**Computed values for films with (010) faces: electron affinity, ionisation energy and minimum direct gap**

For 7 films with (010) faces we have calculated the electron affinity, ionisation energy and minimum direct gap with WC, using SIESTA, and the results are collected in the following table. Before these calculations were made, the structures were relaxed with PBEsol, a different method.

```
crystal         crystal structure             film  electron affinity (eV)  ionisation energy (eV)  minimum direct gap (eV)
CdSbS2Br(010)                C2/m            7.8 Å                    4.24                    6.08                      1.8
GaAgAsBr(010)                  Cc            4.2 Å                    3.38                    5.61                      2.2
La2ScInO6(010)             P2_1/c            5.9 Å                    2.34                    5.26                      3.0
Li4SiGeO6(010)                 Cm            9.5 Å                    1.78                    5.95                      4.3
ZnCdHgTe3(010)               Imm2            9.0 Å                    3.73                    5.12                      1.4
Ge5Sn(010)                   Imm2  6.2 Å, H-capped                    3.59                    4.30                      1.1
SiC(010)                       Cm            5.9 Å                    4.56                    4.81                      0.3
```

On the whole, the electron affinity is smaller where the minimum direct gap is larger. This is a tendency, not a strict law. The tendency does not hold for CdSbS2Br(010) and Ge5Sn(010). Here the crystal with the larger minimum direct gap, CdSbS2Br(010) (1.8 eV against 1.1 eV), has the larger electron affinity: 4.24 eV against 3.59 eV. The largest electron affinity in the table belongs to SiC(010) (4.56 eV), the smallest to Li4SiGeO6(010) (1.78 eV).